### Table of density, static permittivity and electronic permittivity for crystals of space group Cmc2_1 that contain nitrogen

All values in the table were calculated with PBE in VASP and give the density, static permittivity and electronic permittivity of 7 crystals of space group Cmc2_1 that contain nitrogen. PBE tends to give slightly larger volumes than measured, and correspondingly slightly low densities.

```
crystal  density (g/cm³)  static relative permittivity  electronic relative permittivity
Ti2SN2              2.79                          14.9                               7.8
Al2GaN3             4.17                           9.4                               4.9
AlGa2N3             5.07                          10.1                               5.4
Hf2N2O              6.55                           7.1                               4.2
Al2BN3              3.33                           9.5                               4.7
ScAl2N3             3.32                          11.8                               5.4
Al2InN3             4.80                          10.5                               5.5
```

Where the density is higher, the static permittivity is mostly lower. AlGa2N3 runs against this tendency: its density is higher than that of Al2GaN3 (5.07 g/cm³ vs. 4.17 g/cm³), but its static permittivity is higher (10.1 vs. 9.4). In the table, the highest density belongs to Hf2N2O (6.55 g/cm³) and the lowest density to Ti2SN2 (2.79 g/cm³).